We calculate the change in volume per atom, distance to the site's neighbours and density of states near the Fermi level of 7 point defects in crystals that contain ruthenium with HSE12s in the unnamed code, and the following table reports the results.

```
crystal   crystal structure                      defect  change in volume (%)  mean distance to neighbours (Å)  DOS within 0.4 eV of the Fermi level (states/eV per atom)
RuSi              CsCl type  Mn-doped, cell of 32 atoms                  -1.0                            2.428                                                       0.10
NbAlRu2             Heusler  Ge-doped, cell of 32 atoms                  -0.2                            2.644                                                       0.17
MnRu2Sb             Heusler  Co-doped, cell of 32 atoms                  -0.4                            2.667                                                       0.31
Mg3Sc2Ru             P4/mmm  Cd-doped, cell of 54 atoms                  -0.4                            3.147                                                       0.35
AlRu              CsCl type  Pb-doped, cell of 32 atoms                   2.6                            2.795                                                       0.38
Ru                      hcp  Au-doped, cell of 36 atoms                   0.8                            2.705                                                       0.61
VRu               CsCl type  Nb-doped, cell of 32 atoms                   2.1                            2.771                                                       0.68
```

Crystals with a higher density of states near the Fermi level mostly have a larger distance to the site's neighbours as well. One exception concerns Au-doped Ru and Cd-doped Mg3Sc2Ru: Au-doped Ru has the higher density of states near the Fermi level, 0.61 states/eV per atom compared with 0.35 states/eV per atom, but its distance to the site's neighbours, 2.705 Å, is smaller than the 3.147 Å of Cd-doped Mg3Sc2Ru. Among these crystals, Cd-doped Mg3Sc2Ru has the largest distance to the site's neighbours, 3.147 Å, and Mn-doped RuSi the smallest, 2.428 Å.